Distance to the site's neighbours and change in volume per atom of point defects in crystals that contain sulfur

We ran vdW-DF3-opt2 calculations in Quantum ESPRESSO on 8 point defects in crystals that contain sulfur, and what you see in the table are the resulting distance to the site's neighbours and change in volume per atom.

| crystal | crystal structure | defect | mean distance to neighbours (Å) | change in volume (%) |
|---|---|---|---|---|
| PtS2 | CdI2 type | 5.56% Sb | 2.6295 | 0.467 |
| Zn5Cd2Se2S5 | R3m | 25% Sb | 2.6813 | 1.242 |
| HfPtSn2S8 | P3m1 | Se-doped, cell of 36 atoms | 2.6894 | 0.630 |
| SnS2 | I4_1/amd | Pb-doped, cell of 24 atoms | 2.6923 | 1.397 |
| CuInS2 | I-42d | Cl-doped, cell of 32 atoms | 2.7180 | 2.020 |
| HfS3 | P2_1/m | I-doped, cell of 32 atoms | 2.8841 | 1.253 |
| Ge8Se7S | Pm | I-doped, cell of 32 atoms | 3.0026 | 0.860 |
| Bi3Te2S | P-3m1 | Sb-doped, cell of 36 atoms | 3.1135 | -0.399 |

So here the distance to the site's neighbours doesn't follow the change in volume per atom in any obvious way.